Table of density, band gap, elastic constant C33 and elastic constant C13, crystals that contain bismuth

The table lists density, band gap, elastic constant C33 and elastic constant C13 for 7 crystals that contain bismuth, calculated with PBE in VASP 6.6.1. Band gaps calculated with PBE usually fall short of measured band gaps. Expect slightly large volumes from PBE, and so slightly low densities.

| crystal | structure | density (g/cm³) | band gap (eV) | C33 (GPa) | C13 (GPa) |
|---|---|---|---|---|---|
| NiPdBi2 | P-3m1 | 11.21 | 0.0 | 122.09 | 77.71 |
| InBi | wurtzite | 6.69 | 0.0 | 59.47 | 16.60 |
| La4BiSb | I4mm | 7.29 | 0.0 | 101.00 | 32.12 |
| LaGa2BiO6 | P4/mmm | 8.10 | 2.5 | 289.67 | 115.07 |
| Li2NbBiO6 | R-3 | 5.91 | 1.3 | 190.99 | 83.97 |
| Bi2SeO2 | I4/mmm | 9.18 | 0.4 | 113.87 | 39.75 |
| KBiO2 | R-3m | 6.45 | 0.9 | 103.87 | 37.05 |

No crystal changes place when the sort key is switched from elastic constant C33 to elastic constant C13. Elastic constant C13 ranges from 16.60 GPa for InBi to 115.07 GPa for LaGa2BiO6.